All values in the table below are results of calculations with B3LYP in VASP. They give the maximum atomic spin moment and gap between filled and empty levels of 13 point defects in crystals that contain oxygen. Before these calculations, the structures were relaxed with r2SCAN.

```
crystal     crystal structure                                      defect  max. spin moment of an atom (μB)  gap between filled and empty levels (eV)
LiIO3                    P6_3                 I vacancy, cell of 29 atoms                              0.09                                       0.0
AgReO4                 I4_1/a                   W-doped, cell of 24 atoms                              0.16                                       0.0
LiTaO3                    R3c                  Pd-doped, cell of 40 atoms                              0.78                                       0.0
Y2Zr2O7                 Fd-3m                 Y vacancy, cell of 43 atoms                              0.22                                       0.0
Mg3ZnO4                  Cmmm  Mg vacancy (site 1 of 2), cell of 31 atoms                              0.26                                       0.0
WO3                    P4/ncc   O vacancy (next to 2 W), cell of 31 atoms                              0.00                                       0.0
Li2CrO4                  Cmcm                                       25% V                              0.31                                       0.0
BSbO4                I4_1/amd                                      25% Mo                              0.83                                       1.9
YTaO4                    P2/c                                     12.5% N                              0.49                                       2.0
HfTiAl4O10               Amm2                                        5% N                              0.53                                       2.1
NaO                     P-62m                   F-doped, cell of 36 atoms                              0.73                                       2.1
ZnWO4                    P2/c                                     12.5% N                              0.57                                       2.3
BiFeO3                    R3c                  Mn-doped, cell of 30 atoms                              4.05                                       2.6
```

Crystals with a larger gap between filled and empty levels tend to have a larger maximum atomic spin moment as well. An exception is YTaO4 with 12.5% N compared with Pd-doped LiTaO3. Although YTaO4 with 12.5% N has the larger gap between filled and empty levels, 2.0 eV against 0.0 eV, its maximum atomic spin moment of 0.49 μB is smaller than the 0.78 μB of Pd-doped LiTaO3.

Another case of this kind concerns ZnWO4 with 12.5% N and BSbO4 with 25% Mo. Although the gap between filled and empty levels of ZnWO4 with 12.5% N (2.3 eV) is larger than that of BSbO4 with 25% Mo (1.9 eV), the maximum atomic spin moment of ZnWO4 with 12.5% N, 0.57 μB, is smaller than the 0.83 μB found for BSbO4 with 25% Mo. Of all crystals listed, Mn-doped BiFeO3 has the largest maximum atomic spin moment (4.05 μB) and the O vacancy in WO3 the smallest (0.00 μB).